**Computed density of states near the Fermi level and Fermi velocity for crystals of space group I4/mmm**

The following table gives calculated values of density of states near the Fermi level and Fermi velocity for 8 crystals of space group I4/mmm. The calculations were carried out in FLEUR at the WC level. The geometries entering the calculations had been obtained earlier by relaxation with r2SCAN. The mean atomic mass listed for each crystal follows from its formula alone and does not come from the calculations.

| crystal | DOS within 0.2 eV of the Fermi level (states/eV per atom) | mean atomic mass (u) | mean Fermi velocity (×10⁵ m/s) |
|---|---|---|---|
| Ir | 1.187 | 192.22 | 6.55 |
| GaRu3 | 1.179 | 93.23 | 3.49 |
| CuF | 0.643 | 41.27 | 1.83 |
| NiCu3 | 0.470 | 62.33 | 5.48 |
| InAu3 | 0.314 | 176.43 | 11.14 |
| AlAu2 | 0.235 | 140.31 | 11.69 |
| AlCu2 | 0.235 | 51.36 | 10.41 |
| AlAg2 | 0.225 | 80.91 | 11.82 |

On the whole, the density of states near the Fermi level is lower where the Fermi velocity is higher, even if not every pair of crystals follows this pattern. One pair that departs from this trend is Ir and CuF. Although the Fermi velocity of Ir is higher (6.55 ×10⁵ m/s compared with 1.83 ×10⁵ m/s), its density of states near the Fermi level of 1.187 states/eV per atom is higher than the 0.643 states/eV per atom found for CuF. Splitting the table into the 3 crystals that contain aluminium and the rest, we obtain mean density of states near the Fermi level values of 0.232 states/eV per atom and 0.759 states/eV per atom, respectively. Of all the crystals listed, Ir shows the highest density of states near the Fermi level (1.187 states/eV per atom) and AlAg2 the lowest (0.225 states/eV per atom).